# A table of maximum atomic spin moment and maximum shift of a host atom for point defects in crystals that contain gallium

Listed in the table are the maximum atomic spin moment and maximum shift of a host atom of 10 point defects in crystals that contain gallium, computed with PBE using the VASP code.

| crystal | crystal structure | defect | max. spin moment of an atom (μB) | max. shift of a host atom (Å) |
|---|---|---|---|---|
| AlGaCu2O4 | P-3m1 | Cu-on-Al antisite, cell of 32 atoms | 0.75 | 0.10 |
| Al3Ga2InN6 | Cm | N vacancy (next to 3 Al and 1 Ga), cell of 35 atoms | 0.17 | 0.10 |
| GaInO3 | R32 | Ga vacancy, cell of 39 atoms | 0.30 | 0.24 |
| AlGa4InN6 | P3m1 | Ga vacancy (site 1 of 4), cell of 35 atoms | 0.48 | 0.28 |
| AlGa2N3 | P3m1 | Al vacancy (site 1 of 2), cell of 35 atoms | 0.47 | 0.29 |
| GaIn3O6 | R3 | In vacancy (site 3 of 3), cell of 39 atoms | 0.43 | 0.36 |
| Al2GaInO6 | Cm | Al vacancy (6-fold site), cell of 29 atoms | 0.53 | 0.47 |
| CaGa4O7 | C2/c | Ga vacancy (site 1 of 2), cell of 23 atoms | 0.63 | 0.60 |
| Al2GaBAs4 | Pm | As vacancy (site 4 of 4), cell of 31 atoms | 0.12 | 0.68 |
| Ga3InO6 | Cm | Ga vacancy (site 1 of 3), cell of 29 atoms | 0.54 | 0.77 |

The mean maximum shift of a host atom is 0.22 Å for the 3 crystals that contain nitrogen and 0.46 Å for all other crystals in the table. In this table the maximum shift of a host atom and the maximum atomic spin moment show no clear relation to each other.